This table holds calculated values of the elastic constant C44 and Young's modulus for 17 crystals of space group R3m. The calculations were done in UPET at the PET-OMat-S level. The mean atomic mass is simply worked out from the formula, so it is not a result of the calculations.

<table>
<tr><th>crystal</th><th>C44 (GPa)</th><th>Young's modulus (GPa)</th><th>mean atomic mass (u)</th></tr>
<tr><td>MnCdAsCl</td><td>8.77</td><td>21.68</td><td>69.4</td></tr>
<tr><td>LiInS2</td><td>11.09</td><td>39.32</td><td>46.5</td></tr>
<tr><td>InPd2BiSb2</td><td>16.44</td><td>41.72</td><td>130.0</td></tr>
<tr><td>BaZn2Ni</td><td>7.69</td><td>42.45</td><td>81.7</td></tr>
<tr><td>CdSnSbP</td><td>10.20</td><td>43.79</td><td>96.0</td></tr>
<tr><td>MgSnAs2</td><td>15.88</td><td>46.33</td><td>73.2</td></tr>
<tr><td>MgCd3SeS3</td><td>15.48</td><td>46.78</td><td>67.1</td></tr>
<tr><td>Zn7Te5Se2</td><td>18.37</td><td>55.48</td><td>89.5</td></tr>
<tr><td>SnSeS</td><td>22.00</td><td>58.20</td><td>76.6</td></tr>
<tr><td>Ga5SbAs4</td><td>32.08</td><td>87.81</td><td>77.0</td></tr>
<tr><td>Si5Sn3</td><td>34.41</td><td>93.96</td><td>62.1</td></tr>
<tr><td>Si2Ge2Sn</td><td>36.49</td><td>98.58</td><td>64.0</td></tr>
<tr><td>MgCoO2</td><td>35.98</td><td>114.35</td><td>28.8</td></tr>
<tr><td>ZrCrSiC</td><td>27.78</td><td>114.59</td><td>45.8</td></tr>
<tr><td>AlCoCu2</td><td>52.24</td><td>134.78</td><td>53.3</td></tr>
<tr><td>Y3AlInN5</td><td>77.09</td><td>188.64</td><td>47.9</td></tr>
<tr><td>LiFe3Co3Si4</td><td>65.05</td><td>214.59</td><td>42.1</td></tr>
</table>

- The highest elastic constant C44 in the table belongs to Y3AlInN5 (77.09 GPa). The lowest elastic constant C44 belongs to BaZn2Ni (7.69 GPa).
- Crystals with a higher elastic constant C44 mostly have a higher Young's modulus as well, although this is a tendency rather than a strict rule.
- An exception appears with LiInS2 and BaZn2Ni. The Young's modulus of LiInS2 is lower (39.32 GPa, against 42.45 GPa for BaZn2Ni), even though LiInS2 has the higher elastic constant C44 (11.09 GPa, against 7.69 GPa).
- A similar case involves InPd2BiSb2 and CdSnSbP. Comparing the two, InPd2BiSb2 has the higher elastic constant C44 at 16.44 GPa, whereas CdSnSbP has 10.20 GPa. Even so, the Young's modulus of InPd2BiSb2 is lower than that of CdSnSbP, 41.72 GPa against 43.79 GPa.
- The mean elastic constant C44 is 51.09 GPa among the 3 crystals that contain cobalt and 23.84 GPa among the rest.